### Calculated maximum shift of a host atom, outward shift of the neighbours and defect formation energy for point defects in crystals that contain gallium

For 13 point defects in crystals that contain gallium, the maximum shift of a host atom, outward shift of the neighbours and defect formation energy were calculated with PBE using the unnamed plane-wave code, and the results are collected in the table.

```
crystal       crystal structure                                                                        defect  max. shift of a host atom (Å)  mean outward shift of neighbours (Å)  defect formation energy (eV)
ScGa3O6                      Cm                                    Ga vacancy (site 1 of 3), cell of 29 atoms                          0.363                                 0.214                           8.3
Al3GaIn4Se12                 R3                                    In vacancy (site 3 of 4), cell of 39 atoms                          0.274                                -0.133                           3.6
Ga2SbAs                   P-4m2                                                  Sb vacancy, cell of 31 atoms                          0.691                                -0.491                           2.3
GaInSb2                   P-4m2                                    Ga vacancy (site 1 of 2), cell of 23 atoms                          0.307                                -0.240                           2.2
GaInP2                   Pmn2_1  P-on-In antisite, −2.25% biaxial strain in the (001) plane, cell of 32 atoms                          0.209                                -0.107                           2.0
GaBSb2                    P-4m2                                           Sb-on-Ga antisite, cell of 64 atoms                          0.229                                 0.228                           1.9
AlGaCu2Se4                  I-4                                           Cu-on-Al antisite, cell of 40 atoms                          0.065                                -0.023                           1.9
GaIn2SbAs2                 P3m1                             In-on-As antisite (site 3 of 4), cell of 48 atoms                          0.128                                 0.097                           1.4
AlGaIn2N4                    Pm                                           In-on-Ga antisite, cell of 32 atoms                          0.171                                 0.163                           1.3
GaIn6Sb7                    R3m                             In-on-Sb antisite (site 2 of 7), cell of 42 atoms                          0.053                                -0.029                           1.3
Ga2In2SbAs3                 R3m                   Ga-on-As antisite (next to 3 Ga and 1 In), cell of 32 atoms                          0.145                                -0.064                           1.3
ScGaIn2O6                    R3                             Ga-on-In antisite (site 2 of 2), cell of 40 atoms                          0.155                                -0.117                          -0.3
GaInSbP                     R3m                                            P-on-Sb antisite, cell of 28 atoms                          0.218                                -0.208                          -0.6
```

Of the crystals in the table, the Sb vacancy in Ga2SbAs had the largest maximum shift of a host atom, at 0.691 Å, and the In-on-Sb antisite in GaIn6Sb7 the smallest maximum shift of a host atom, at 0.053 Å. Across the table, the defect formation energy was generally higher for crystals whose maximum shift of a host atom was larger. The tendency did not hold for the P-on-Sb antisite in GaInSbP and the Cu-on-Al antisite in AlGaCu2Se4. Although the maximum shift of a host atom of the P-on-Sb antisite in GaInSbP was larger (0.218 Å, compared with 0.065 Å), its defect formation energy came out lower (-0.6 eV, compared with 1.9 eV). Splitting the table gave a mean maximum shift of a host atom of 0.184 Å for the 9 crystals that contain indium and of 0.337 Å for the rest.

We considered neutral defects only, and their energies assumed that atoms were exchanged with the pure elements.